**Ionisation energy, minimum direct gap and electron affinity: values for films with (001) faces**

The table below gives the ionisation energy, minimum direct gap and electron affinity of 14 films with (001) faces, all calculated with LDA in Quantum ESPRESSO 7.5. Structural relaxation had been carried out earlier with PBE.

```
crystal        crystal structure                     film  ionisation energy (eV)  minimum direct gap (eV)  electron affinity (eV)
PdTe2(001)                  Pa-3                    6.6 Å                    5.14                    0.422                     5.0
YN(001)                rock salt                    4.9 Å                    3.27                    0.551                     2.7
PbSe(001)              rock salt                   18.6 Å                    4.84                    0.781                     4.1
PbTe(001)              rock salt                    9.8 Å                    4.90                    0.799                     4.1
Ta3N5(001)                  Cmcm                   15.5 Å                    5.16                    1.294                     4.0
Zr5Se2O8(001)                  –  14 Å, Se at the surface                    6.44                    1.602                     4.8
ZnS2(001)                   Pa-3                   12.0 Å                    5.37                    1.706                     4.2
GeO2(001)               P4_32_12                    9.1 Å                    8.37                    1.803                     6.6
K3Ag2F5(001)                   –  14 Å, Ag at the surface                    6.55                    2.413                     5.1
SiO2(001)               P4_12_12                    5.3 Å                    8.22                    3.287                     4.9
YNbO4(001)                  P2/c                   10.6 Å                    7.52                    3.457                     4.1
ScAlO3(001)                 C2/m                   12.8 Å                    6.43                    3.936                     2.7
Rb2K3F5(001)                   –  14 Å, Rb at the surface                    5.81                    5.050                     0.9
CO2(001)                P4_12_12                   12.7 Å                    9.44                    5.676                     3.9
```

The minimum direct gap is largest for CO2(001) and smallest for PdTe2(001), the two values being 5.676 eV and 0.422 eV. On the whole, the ionisation energy is higher where the minimum direct gap is larger. One exception is Rb2K3F5(001): its minimum direct gap of 5.050 eV is larger than the 1.803 eV of GeO2(001), but its ionisation energy, 5.81 eV, is lower than that of GeO2(001), 8.37 eV. Averaged over the 6 crystals that contain oxygen, the minimum direct gap is 3.293 eV. The remaining crystals average 1.627 eV.